### Crystals of space group P-4m2 and their density, lattice parameter a and band gap

I ran 7 crystals of space group P-4m2 through the unnamed plane-wave code at the r2SCAN+SOC level. The table gives their density, lattice parameter a and band gap. The mean atomic mass isn't a calculated result. It follows from the formula.

<table>
<tr><th>crystal</th><th>density (g/cm³)</th><th>a (Å)</th><th>mean atomic mass (u)</th><th>band gap (eV)</th></tr>
<tr><td>YTaO4</td><td>8.11</td><td>3.562</td><td>56</td><td>2.87</td></tr>
<tr><td>Hf3GeO8</td><td>9.38</td><td>3.505</td><td>61</td><td>1.67</td></tr>
<tr><td>Al3AgAs2Se2</td><td>4.33</td><td>3.991</td><td>62</td><td>1.60</td></tr>
<tr><td>ZrHf3O8</td><td>9.38</td><td>3.582</td><td>63</td><td>4.95</td></tr>
<tr><td>In3AgAs2Se2</td><td>5.57</td><td>4.289</td><td>95</td><td>0.00</td></tr>
<tr><td>TiAl2W5</td><td>13.74</td><td>5.010</td><td>128</td><td>0.00</td></tr>
<tr><td>Al2W5Mo</td><td>14.48</td><td>4.980</td><td>134</td><td>0.00</td></tr>
</table>

Compare YTaO4 and ZrHf3O8. Their lattice parameters a are close, 3.562 Å and 3.582 Å. Their band gaps, 2.87 eV and 4.95 eV, are clearly apart. If you sort by lattice parameter a, the band gap mostly drops as you go. A larger lattice parameter a tends to mean a smaller band gap. Compare ZrHf3O8 with Hf3GeO8. ZrHf3O8 has a larger lattice parameter a (3.582 Å against 3.505 Å). Its band gap, though, is larger: 4.95 eV against 1.67 eV.